### Maximum atomic spin moment, degree of spin polarisation near the Fermi level and density of states near the Fermi level in a set of crystals that contain nickel

For 6 crystals that contain nickel, the table gives the maximum atomic spin moment, degree of spin polarisation near the Fermi level and density of states near the Fermi level. These values come from calculations with PBEsol, carried out in CP2K. For the structures themselves we relied on a previous relaxation with r2SCAN.

```
crystal	max. spin moment of an atom (μB)	degree of spin polarisation (%)	DOS within 0.2 eV of the Fermi level (states/eV per atom)
NaNiO2 (C2/m)	0.726	97	0.184
BaNi3O4 (Cmmm)	1.028	80	0.502
SrNi2O3 (Cmmm)	0.339	39	0.642
CoNi2Ir3Si3 (P3m1)	1.087	16	0.646
MnFeNi3Pd3 (Pmmm)	4.071	44	0.649
LuNi5 (P6/mmm)	0.331	22	1.070
```

The degree of spin polarisation near the Fermi level and the density of states near the Fermi level tend to run against each other. Where the degree of spin polarisation near the Fermi level is higher, the density of states near the Fermi level is mostly lower. One exception is MnFeNi3Pd3 compared with SrNi2O3. Although the degree of spin polarisation near the Fermi level of MnFeNi3Pd3 is higher, at 44 % against 39 %, its density of states near the Fermi level of 0.649 states/eV per atom is higher than the 0.642 states/eV per atom of SrNi2O3.

The highest density of states near the Fermi level in the table belongs to LuNi5, at 1.070 states/eV per atom, and the lowest to NaNiO2, at 0.184 states/eV per atom. The mean density of states near the Fermi level is 0.443 states/eV per atom for the 3 crystals that contain oxygen and 0.788 states/eV per atom for all the others.